Each of the 12 point defects in crystals that contain sulfur below was calculated with PBE+D3(BJ) in the unnamed code, and the table gives the resulting density of states near the Fermi level, change in volume per atom and distance to the site's neighbours.

| crystal | crystal structure | defect | DOS within 0.4 eV of the Fermi level (states/eV per atom) | change in volume (%) | mean distance to neighbours (Å) |
|---|---|---|---|---|---|
| ReW3S8 | Pmm2 | 6.25% Cl | 0.14 | 1.968 | 2.67 |
| TaMoS4 | P-6m2 | 14.3% Sb | 0.22 | 1.481 | 2.58 |
| TaW3Se4S4 | P3m1 | Al-doped, cell of 36 atoms | 0.33 | 0.884 | 2.56 |
| TaS3 | P2_1/m | Se-doped, cell of 48 atoms | 0.12 | 0.594 | 2.66 |
| ReMo3S8 | Pmm2 | 3.12% Br | 0.31 | 0.564 | 2.60 |
| TaMoSe2S2 | P-6m2 | Cl-doped, cell of 24 atoms | 0.30 | 0.487 | 2.56 |
| Ta3NbSeS7 | P3m1 | Cl-doped, cell of 48 atoms | 0.60 | 0.137 | 2.56 |
| NbWS4 | P-6m2 | 25% Ta | 0.35 | 0.094 | 2.45 |
| NbSbS4 | P-6m2 | 14.3% W | 0.50 | −0.245 | 2.44 |
| TaMo3S8 | P-6m2 | 3.12% N | 0.17 | −0.384 | 2.01 |
| Pt2TeSeS2 | Pm | 25% As | 0.22 | −1.567 | 2.51 |
| PdS2 | Pbca | Rh-doped, cell of 24 atoms | 0.59 | −8.121 | 2.40 |

As a tendency, the crystals with the larger changes in volume per atom are also those with the larger distances to the site's neighbours, with some exceptions. This does not hold for TaMoS4 with 14.3% Sb against Se-doped TaS3. With 1.481 % its change in volume per atom is larger than the 0.594 % of Se-doped TaS3, but its distance to the site's neighbours is smaller: 2.58 Å compared with 2.66 Å. Al-doped TaW3Se4S4 and ReMo3S8 with 3.12% Br also go against the trend. Al-doped TaW3Se4S4 has the larger change in volume per atom (0.884 % against 0.564 %), yet its distance to the site's neighbours is smaller (2.56 Å against 2.60 Å). The change in volume per atom ranges from −8.121 % for Rh-doped PdS2 up to 1.968 % for ReW3S8 with 6.25% Cl.